**Maximum zone-centre phonon frequency without LO shift, volume per atom and density of crystals that contain phosphorus**

This table holds calculated maximum zone-centre phonon frequency without LO shift, volume per atom and density of 10 crystals that contain phosphorus. Method: GFN1-xTB, program: tblite 0.8.0.

```
crystal            max. phonon at Γ, no LO shift (cm⁻¹)  volume per atom (Å³)  density (g/cm³)
AlB5P3N3 (Amm2)                                    1452                  12.5             2.38
InB5P6 (Amm2)                                      1024                  17.6             2.80
AlB5P6 (Amm2)                                       995                  17.6             2.10
Al5AsP3N (Imm2)                                     438                  19.5             2.70
Al4AsP3 (P-4m2)                                     421                  21.5             2.67
AlGa3SbP3 (R3m)                                     365                  23.4             4.00
Ga2InAsP2 (I-4m2)                                   337                  23.7             4.58
InP (Pa-3)                                          338                  23.9             5.06
In3AsP2 (C222)                                      337                  27.0             4.93
In2AsP (Pm)                                         335                  27.2             5.11
```

Of all crystals here, AlB5P3N3 has the highest maximum zone-centre phonon frequency without LO shift and In2AsP the lowest. Where the volume per atom is larger, the maximum zone-centre phonon frequency without LO shift is usually lower. Compare InP and Ga2InAsP2: the volume per atom is larger for InP (23.9 Å³, against 23.7 Å³), but the maximum zone-centre phonon frequency without LO shift is higher (338 cm⁻¹, against 337 cm⁻¹). Mean maximum zone-centre phonon frequency without LO shift: 1157 cm⁻¹ for the 3 crystals that contain boron, 367 cm⁻¹ for the rest.